Computed values of maximum gap near the Fermi level and maximum atomic spin moment for point defects in crystals that contain oxygen

I used GPAW 26.7.0 with PW91 to calculate the maximum gap near the Fermi level and maximum atomic spin moment of 9 point defects in crystals that contain oxygen. The table collects the results. For the structures I relied on a prior relaxation with PBE.

\begin{tabular}{lrrrr}
\hline
crystal & crystal structure & defect & max. gap near the Fermi level (eV) & max. spin moment of an atom (μB) \\
\hline
Y2TaNbO8 & C2 & Hf-doped, cell of 24 atoms & 3.181 & 0.635 \\
Mg4SiGeO8 & P3m1 & 25\% Ag & 2.259 & 0.443 \\
SiGe2SnO8 & Cmm2 & Ge vacancy (site 1 of 2), cell of 23 atoms & 1.664 & 0.424 \\
ZrTiPb2O6 & Pmm2 & 25\% Bi & 2.357 & 0.354 \\
Al3GaO6 & R-3 & Al vacancy (site 2 of 2), cell of 39 atoms & 3.947 & 0.305 \\
Al2GaInO6 & R3 & Ga vacancy, cell of 39 atoms & 2.961 & 0.267 \\
RbBe2BO3F2 & R32 & Be vacancy, cell of 35 atoms & 5.551 & 0.234 \\
GeO2 & C2 & Sb-doped, cell of 24 atoms & 1.374 & 0.186 \\
ScGa2InO6 & R3 & Cd-doped, cell of 40 atoms & 2.356 & 0.070 \\
\hline
\end{tabular}

- In these data the maximum gap near the Fermi level shows no clear dependence on the maximum atomic spin moment.
- No crystal here has a maximum atomic spin moment above that of Hf-doped Y2TaNbO8 (0.635 μB) or below that of Cd-doped ScGa2InO6 (0.070 μB).
- Averaged over the 3 crystals that contain gallium, the maximum atomic spin moment is 0.214 μB. For the rest it is 0.379 μB.